Calculated distance to the site's neighbours and change in volume per atom of zinc-doped crystals

Table contents: distance to the site's neighbours and change in volume per atom of 11 zinc-doped crystals, from PBEsol calculations performed with GPAW.

| crystal | crystal structure | defect | mean distance to neighbours (Å) | change in volume (%) |
|---|---|---|---|---|
| Al3Ga4As7 | C2 | Zn-doped, cell of 28 atoms | 2.4315 | −0.4 |
| GaCuI4 | I-4 | Zn-doped, cell of 30 atoms | 2.6158 | −1.1 |
| TiNb3Al2C2 | P3m1 | Zn-doped, cell of 32 atoms | 2.9612 | 0.0 |
| Cu2O | Pn-3m | Zn-doped, cell of 24 atoms | 1.9606 | −0.3 |
| Ga2InAs3 | Cmc2_1 | Zn-doped, cell of 24 atoms | 2.4334 | −0.9 |
| Ge | P6_3/mmc | Zn-doped, cell of 32 atoms | 2.4147 | −0.7 |
| Al6Ag | C2/m | Zn-doped, cell of 28 atoms | 2.8323 | −0.7 |
| Al2Ga3In2As7 | Cm | Zn-doped, cell of 28 atoms | 2.4381 | −0.5 |
| CoPtSi4 | P4/mmm | Zn-doped, cell of 24 atoms | 2.4983 | 3.6 |
| Al4C3 | R-3m | Zn-doped, cell of 28 atoms | 2.0734 | 0.5 |
| AlCuTe2 | R-3m | Zn-doped, cell of 28 atoms | 2.8185 | 1.0 |

The largest change in volume per atom is found for Zn-doped CoPtSi4, the smallest change in volume per atom for Zn-doped GaCuI4. No correlation between distance to the site's neighbours and change in volume per atom can be identified from these values.